We consider 8 point defects in crystals that contain platinum. For each of them, outward shift of the neighbours, maximum atomic spin moment and density of states near the Fermi level were calculated with PBEsol, using the unnamed plane-wave code.

| crystal | crystal structure | defect | mean outward shift of neighbours (Å) | max. spin moment of an atom (μB) | DOS within 0.4 eV of the Fermi level (states/eV per atom) |
|---|---|---|---|---|---|
| MnPt8 | I4/mmm | Pt vacancy (next to 2 Mn and 10 Pt), cell of 26 atoms | -0.059 | 3.617 | 1.1 |
| MnNi9Pt2 | Cmmm | Pt vacancy, cell of 23 atoms | -0.057 | 3.149 | 1.4 |
| Fe6PdPt | P4/mmm | Fe vacancy (next to 8 Fe and 4 Pd), cell of 31 atoms | -0.045 | 2.771 | 1.2 |
| Fe2NiPt | Cmmm | Pt vacancy, cell of 31 atoms | -0.057 | 2.760 | 0.8 |
| Fe7Pt | Im-3m | Fe vacancy (next to 6 Fe and 2 Pt), cell of 31 atoms | -0.046 | 2.668 | 0.9 |
| CoCuPt2 | Pmmm | Cu vacancy, cell of 31 atoms | -0.026 | 2.064 | 1.0 |
| CoNiPt2 | Cmmm | Ni vacancy, cell of 31 atoms | -0.017 | 1.989 | 1.3 |
| CrPt | P4/mmm | Cr-on-Pt antisite, cell of 32 atoms | -0.089 | 0.862 | 1.1 |

Now we compare the outward shift of the neighbours with the maximum atomic spin moment. In this table, no clear relation between them can be seen. The largest outward shift of the neighbours in the table belongs to the Ni vacancy in CoNiPt2, at -0.017 Å. The smallest belongs to the Cr-on-Pt antisite in CrPt, at -0.089 Å.